Computed elastic constant C12 and Young's modulus of crystals that contain germanium

This table lists the elastic constant C12 and Young's modulus of 9 crystals that contain germanium, as calculated with r2SCAN in VASP 6.6.1.

```
crystal      structure  C12 (GPa)  Young's modulus (GPa)
GeS2             I-42d      -0.70                  40.41
GeS2            P3_121      24.34                  42.12
CuGePF          P4/mmm      32.76                 131.28
SrSi2Ge2         P-3m1      43.87                  80.95
SiGe              R-3m      44.04                 152.53
Si2Ge             P3m1      46.43                 158.99
Sc2Al4FeGe2     I4/mmm      60.25                 154.37
GeSnO4           F-43m      96.45                  58.93
CdGeN2           I-42d     122.39                 191.02
```

In most cases, the crystals whose elastic constant C12 is higher also have a higher Young's modulus. Compared with SiGe, GeSnO4 has the higher elastic constant C12 (96.45 GPa against 44.04 GPa), yet its Young's modulus, at 58.93 GPa against 152.53 GPa, is lower. With almost equal elastic constant C12 (43.87 GPa for SrSi2Ge2, 44.04 GPa for SiGe), the two still differ clearly in Young's modulus: 80.95 GPa and 152.53 GPa. With 191.02 GPa, CdGeN2 has the highest Young's modulus listed, while GeS2 (I-42d) has the lowest at 40.41 GPa.